## Lattice parameter a and density in crystals of space group Fm-3m that contain bromine

This table reports calculated lattice parameter a and density for 7 crystals of space group Fm-3m that contain bromine. The calculations used optB88-vdW in CP2K. The column for mean atomic mass is derived from the formula and does not depend on the calculations.

```json
[
  {"crystal": "Cs2PtBr6", "mean atomic mass (u)": 104, "a (Å)": 10.67, "density (g/cm³)": 5.146},
  {"crystal": "Cs2InAgBr6", "mean atomic mass (u)": 97, "a (Å)": 11.13, "density (g/cm³)": 4.665},
  {"crystal": "Cs2SnBr6", "mean atomic mass (u)": 96, "a (Å)": 10.88, "density (g/cm³)": 4.450},
  {"crystal": "Cs2SeBrF6", "mean atomic mass (u)": 54, "a (Å)": 9.60, "density (g/cm³)": 4.039},
  {"crystal": "Cs2TeBrF6", "mean atomic mass (u)": 59, "a (Å)": 9.94, "density (g/cm³)": 3.968},
  {"crystal": "Cs2SBrF6", "mean atomic mass (u)": 49, "a (Å)": 9.41, "density (g/cm³)": 3.920},
  {"crystal": "Rb2TeBrF6", "mean atomic mass (u)": 49, "a (Å)": 9.80, "density (g/cm³)": 3.470}
]
```

Cs2InAgBr6 has the largest lattice parameter a in the table (11.13 Å), and Cs2SBrF6 the smallest lattice parameter a (9.41 Å). For the majority of entries, a larger lattice parameter a is accompanied by a higher mean atomic mass. The tendency does not hold for Cs2InAgBr6 relative to Cs2PtBr6: with 11.13 Å against 10.67 Å, Cs2InAgBr6 has the larger lattice parameter a, but its mean atomic mass of 97 u is lower than that of Cs2PtBr6, 104 u. Along Cs2SBrF6 9.41 Å, Cs2SeBrF6 9.60 Å, Cs2TeBrF6 9.94 Å, where one element descends its group in the periodic table, every step raises the lattice parameter a. For the 4 crystals that contain fluorine, the lattice parameter a averages 9.69 Å. The other crystals average 10.89 Å.